In this example, ABINIT and PBEsol were used to calculate the density and mean nearest-neighbour distance for 13 crystals of space group Cmmm that contain oxygen, and the results are collected in the table below. Unlike the other columns, the mean atomic mass comes from the formula alone, not from the calculations.

| crystal | mean atomic mass (u) | density (g/cm³) | mean nearest-neighbour distance (Å) |
|---|---|---|---|
| Bi4TeSeO4 | 110.65 | 9.6 | 2.530 |
| Y4TeSeO4 | 62.62 | 5.8 | 2.436 |
| Hf4C3O | 95.75 | 13.2 | 2.268 |
| HfTiS2O2 | 53.75 | 5.9 | 2.159 |
| TiSn3O8 | 44.33 | 6.3 | 2.004 |
| ScTaO4 | 48.32 | 6.8 | 1.990 |
| HfTiO4 | 48.39 | 7.1 | 1.979 |
| ZrGeO4 | 37.98 | 5.7 | 1.941 |
| TaAlO4 | 45.32 | 7.3 | 1.939 |
| HfGeO4 | 52.52 | 8.0 | 1.936 |
| GeSnO4 | 42.56 | 6.5 | 1.928 |
| SiGeO4 | 27.45 | 5.3 | 1.806 |
| TiSi3O8 | 21.68 | 4.3 | 1.789 |

One trend stands out: when the mean nearest-neighbour distance is larger, the mean atomic mass is in most cases higher too. Looking closely, TiSn3O8 and HfGeO4 do not fit the pattern. The mean nearest-neighbour distance is 2.004 Å for TiSn3O8 and 1.936 Å for HfGeO4, while the mean atomic mass is 44.33 u for TiSn3O8 and 52.52 u for HfGeO4, so the mean atomic mass of TiSn3O8 is lower. A quick scan shows that the mean nearest-neighbour distance ranges from 1.789 Å for TiSi3O8 up to 2.530 Å for Bi4TeSeO4.